**Results for crystals that contain aluminium: density and maximum zone-centre phonon frequency without LO shift**

The table lists the density and maximum zone-centre phonon frequency without LO shift of 9 crystals that contain aluminium. I calculated all values with PET-OMAD-S in UPET.

\begin{tabular}{lrr}
\hline
crystal & density (g/cm³) & max. phonon at Γ, no LO shift (cm⁻¹) \\
\hline
Al6PN5 (P3m1) & 3.1 & 813.5 \\
Al2In3SbN4 (Cm) & 6.0 & 672.5 \\
GaAlP2 (I-42d) & 3.2 & 431.1 \\
AlSb2P3 (I-4m2) & 4.1 & 416.4 \\
Ta2Al12WMo (Pmmm) & 6.6 & 369.3 \\
TaNbAl2 (I4/mmm) & 8.3 & 316.5 \\
La2AlPtPb2 (Imm2) & 9.3 & 315.6 \\
Ti2AlCu (P4/mmm) & 5.3 & 309.6 \\
Nb6AlP (Pm-3) & 7.8 & 299.3 \\
\hline
\end{tabular}

Of the crystals in the table, Al6PN5 has the highest maximum zone-centre phonon frequency without LO shift, at 813.5 cm⁻¹, and Nb6AlP has the lowest maximum zone-centre phonon frequency without LO shift, at 299.3 cm⁻¹. Where the density is higher, the maximum zone-centre phonon frequency without LO shift is mostly lower. The tendency does not hold for Al2In3SbN4 and AlSb2P3. With 6.0 g/cm³ against 4.1 g/cm³, Al2In3SbN4 has the higher density, but its maximum zone-centre phonon frequency without LO shift, 672.5 cm⁻¹, is higher than that of AlSb2P3, 416.4 cm⁻¹.